Calculated band gaps for crystals of space group Pm

We calculated the band gaps of 8 crystals of space group Pm with MS2. The calculations were run in VASP 6.6.1, and the results are collected in the table below. All structures were first relaxed with PBEsol. Only then were the listed properties calculated, with a different method. The mean atomic mass is given from the formula of each crystal. No calculation of the structure enters it.

| crystal | mean atomic mass (u) | band gap (eV) |
|---|---|---|
| Ti2NiPtSi4 | 57.7 | 0.0 |
| Sn4TeSeS2 | 93.2 | 0.2 |
| K2TaNbO6 | 44.8 | 2.1 |
| Pd4Si3Ge | 72.8 | 0.0 |
| BaSrTi2O6 | 41.7 | 2.3 |
| Pd4SiGe3 | 84.0 | 0.0 |
| W2Mo2Si5Ge3 | 76.5 | 0.0 |
| Ge2SnN4 | 45.7 | 1.3 |

A mean band gap of 0.0 eV is found for the 4 crystals that contain silicon, against 1.5 eV for all other crystals in the table. As a rule, crystals with a larger band gap have a lower mean atomic mass, though the tendency is not strict. Compare Sn4TeSeS2 with Ti2NiPtSi4: the band gap of Sn4TeSeS2 is larger (0.2 eV against 0.0 eV), while its mean atomic mass is higher (93.2 u against 57.7 u). This runs against the tendency.